### Computed mean nearest-neighbour distance, density of states near the Fermi level and Fermi velocity for crystals of space group P4/mmm that contain aluminium

The table below lists the mean nearest-neighbour distance, density of states near the Fermi level and Fermi velocity of 7 crystals of space group P4/mmm that contain aluminium, calculated at the revPBE level with SIESTA 5.4.2.

```
crystal  mean nearest-neighbour distance (Å)  DOS within 0.2 eV of the Fermi level (states/eV per atom)  mean Fermi velocity (×10⁵ m/s)
TiAl                                    2.84                                                      0.909                             3.7
Al2NiRh                                 2.55                                                      0.450                             4.5
Al2Rh                                   2.57                                                      0.428                             7.1
Al2Pt                                   2.60                                                      0.430                             8.1
Al2Ru                                   2.56                                                      0.367                             8.2
Al2Ir                                   2.57                                                      0.313                             8.7
LiAl                                    2.76                                                      0.279                            10.8
```

The largest mean nearest-neighbour distance in the table is found for TiAl, at 2.84 Å, and the smallest for Al2NiRh, at 2.55 Å. The density of states near the Fermi level does not follow the mean nearest-neighbour distance in any evident way across this set.